Here is what I got for 13 point defects in crystals that contain vanadium. The table lists their distance to the site's neighbours and change in volume per atom, all calculated with MACE-MPA-0 in MACE 0.3.16.

```json
[
  {"crystal": "TaV2", "crystal structure": "I4_1/amd", "defect": "25% Hf, −1.5% biaxial strain in the (001) plane", "mean distance to neighbours (Å)": 2.5835, "change in volume (%)": 6.41},
  {"crystal": "V3Ga", "crystal structure": "Pm-3n", "defect": "25% Hg", "mean distance to neighbours (Å)": 2.7772, "change in volume (%)": 2.78},
  {"crystal": "TiVSi2", "crystal structure": "Pmmm", "defect": "25% W", "mean distance to neighbours (Å)": 2.7560, "change in volume (%)": 2.43},
  {"crystal": "HfVMo2", "crystal structure": "P2/m", "defect": "25% Ta", "mean distance to neighbours (Å)": 2.9902, "change in volume (%)": 1.73},
  {"crystal": "VAl3", "crystal structure": "I4/mmm", "defect": "20% Ta", "mean distance to neighbours (Å)": 2.7756, "change in volume (%)": 1.66},
  {"crystal": "Mg7V", "crystal structure": "Fm-3m", "defect": "3.57% Na", "mean distance to neighbours (Å)": 3.1714, "change in volume (%)": 0.82},
  {"crystal": "VNiSi", "crystal structure": "half-Heusler", "defect": "Ti-doped, cell of 24 atoms", "mean distance to neighbours (Å)": 2.3942, "change in volume (%)": 0.41},
  {"crystal": "Ta2V2CrN5", "crystal structure": "P3m1", "defect": "6.67% C", "mean distance to neighbours (Å)": 2.1660, "change in volume (%)": 0.38},
  {"crystal": "YVO4", "crystal structure": "I4_1/a", "defect": "Ti-doped, cell of 24 atoms", "mean distance to neighbours (Å)": 1.8536, "change in volume (%)": 0.30},
  {"crystal": "VCu3Se4", "crystal structure": "P-43m", "defect": "25% As", "mean distance to neighbours (Å)": 2.3904, "change in volume (%)": -0.31},
  {"crystal": "VAl", "crystal structure": "P4/mmm", "defect": "25% Ga", "mean distance to neighbours (Å)": 2.7266, "change in volume (%)": -0.55},
  {"crystal": "VAlC2", "crystal structure": "P6_3mc", "defect": "6.25% N", "mean distance to neighbours (Å)": 1.9595, "change in volume (%)": -0.70},
  {"crystal": "V2Zn3O8", "crystal structure": "Cmce", "defect": "Al-doped, cell of 26 atoms", "mean distance to neighbours (Å)": 1.9600, "change in volume (%)": -1.99}
]
```

The distance to the site's neighbours and the change in volume per atom follow each other fairly well: a larger distance to the site's neighbours mostly means a larger change in volume per atom, with some exceptions. One case that doesn't fit is Mg7V with 3.57% Na compared with TaV2 with 25% Hf. The distance to the site's neighbours of Mg7V with 3.57% Na is 3.1714 Å and that of TaV2 with 25% Hf is 2.5835 Å, but the change in volume per atom of Mg7V with 3.57% Na (0.82 %) is smaller than the 6.41 % of TaV2 with 25% Hf.